Computed density and volume per atom of crystals of space group I-4m2

This table gives the density and volume per atom of 21 crystals of space group I-4m2. The values come from PET-OMat-S calculations run in UPET. The mean atomic mass follows directly from the formula of each crystal. Whether all of these crystals can be produced is not settled by these calculations. Some are known only as computed structures.

\begin{tabular}{lrrr}
\hline
crystal & mean atomic mass (u) & density (g/cm³) & volume per atom (Å³) \\
\hline
ZrGeO4 & 37.98 & 4.918 & 12.821 \\
NaLiBi2Te4 & 119.79 & 6.248 & 31.838 \\
HfSnS4 & 70.91 & 4.513 & 26.088 \\
Hg3Pb2S5 & 117.65 & 6.417 & 30.445 \\
Y2H2C & 38.37 & 2.934 & 21.711 \\
Ge5Sn & 80.31 & 5.131 & 25.988 \\
La2Ti3ZnO10 & 40.42 & 5.308 & 12.646 \\
RbGa3 & 73.66 & 4.707 & 25.986 \\
SrAl3Ga & 47.66 & 3.542 & 22.345 \\
Hg5Te4Se & 159.23 & 7.404 & 35.711 \\
InGe & 93.72 & 6.636 & 23.454 \\
Mg5SeS4 & 32.87 & 2.291 & 23.832 \\
Cd5Te3Se2 & 110.28 & 5.441 & 33.659 \\
MgZn4O5 & 36.58 & 4.914 & 12.361 \\
Al2Ga3P5 & 41.80 & 3.326 & 20.871 \\
NbCrO4 & 34.82 & 4.577 & 12.630 \\
In2GeTe4 & 116.10 & 6.101 & 31.597 \\
Al2Ga5InN8 & 39.34 & 5.454 & 11.977 \\
SrZnCuGe2 & 72.36 & 6.100 & 19.698 \\
MnMoN & 54.97 & 8.357 & 10.921 \\
CaMgHN & 19.85 & 2.438 & 13.517 \\
\hline
\end{tabular}

The largest volume per atom in the table belongs to Hg5Te4Se, at 35.711 Å³. The smallest belongs to MnMoN, at 10.921 Å³. A higher mean atomic mass tends to go with a larger volume per atom. The rule does not hold for every pair. MnMoN and Mg5SeS4 go against this tendency. MnMoN has the higher mean atomic mass of the two (54.97 u against 32.87 u). Yet its volume per atom is smaller (10.921 Å³ against 23.832 Å³).